**Table of density, band gap and volume per atom for crystals that contain strontium**

For 8 crystals that contain strontium, the table gives density, band gap and volume per atom as calculated with AM05 in Quantum ESPRESSO. With AM05, calculated band gaps tend to fall short of measured ones.

```
crystal,structure,density (g/cm³),band gap (eV),volume per atom (Å³)
SrO,rock salt,5.081,3.256,16.93
SrTiO3,P4mm,5.120,1.874,11.90
SrTiO3,cubic perovskite,5.135,1.852,11.87
SrCuSeF,P4/nmm,5.843,1.285,17.70
SrCu2S2,I4/mmm,5.401,0.893,17.14
SrPbO3,Imma,7.639,0.505,14.90
Sr2VReS6,Fm-3m,4.995,0.000,20.10
SrCa,P4/mmm,2.230,0.000,47.54
```

Of all entries, SrCa has the largest volume per atom (47.54 Å³) and SrTiO3 (cubic perovskite) the smallest (11.87 Å³). A larger band gap tends to go with a smaller volume per atom. Against this tendency, SrO has a larger band gap than SrTiO3 (cubic perovskite) (3.256 eV against 1.852 eV) and yet a larger volume per atom (16.93 Å³ against 11.87 Å³). For the 4 crystals that contain oxygen, the mean volume per atom is 13.90 Å³. For the rest it is 25.62 Å³.